Mean nearest-neighbour distance, density of states near the Fermi level and density of crystals of three elements

The mean nearest-neighbour distance, density of states near the Fermi level and density given below for 12 crystals of three elements were obtained from LDA calculations performed with VASP.

| crystal | structure | mean nearest-neighbour distance (Å) | DOS within 0.2 eV of the Fermi level (states/eV per atom) | density (g/cm³) |
|---|---|---|---|---|
| NiAgIr2 | P4/mmm | 2.638 | 1.38 | 16.860 |
| Nb2W2Mo | I4/mmm | 2.726 | 0.53 | 13.483 |
| TaSiC2 | Pmm2 | 1.804 | 0.36 | 8.597 |
| Zn2AlCu5 | I4/mmm | 2.524 | 0.26 | 8.386 |
| ZrMoC2 | R-3m | 2.207 | 0.32 | 7.897 |
| PtWS4 | P-6m2 | 2.404 | 0.53 | 7.895 |
| Mg3Zr3Tl2 | Amm2 | 2.959 | 0.76 | 7.457 |
| GaInSb2 | P3m1 | 2.673 | 0.03 | 5.787 |
| TiVC2 | R-3m | 2.074 | 0.39 | 5.608 |
| CoNiSi4 | R-3m | 2.279 | 0.18 | 5.112 |
| MgSnSb2 | R3m | 2.757 | 0.16 | 4.792 |
| ScTiO3 | R3c | 1.977 | 0.68 | 4.426 |

Within this set, the mean nearest-neighbour distance shows no systematic dependence on the density. The mean nearest-neighbour distance ranges from 1.804 Å for TaSiC2 to 2.959 Å for Mg3Zr3Tl2.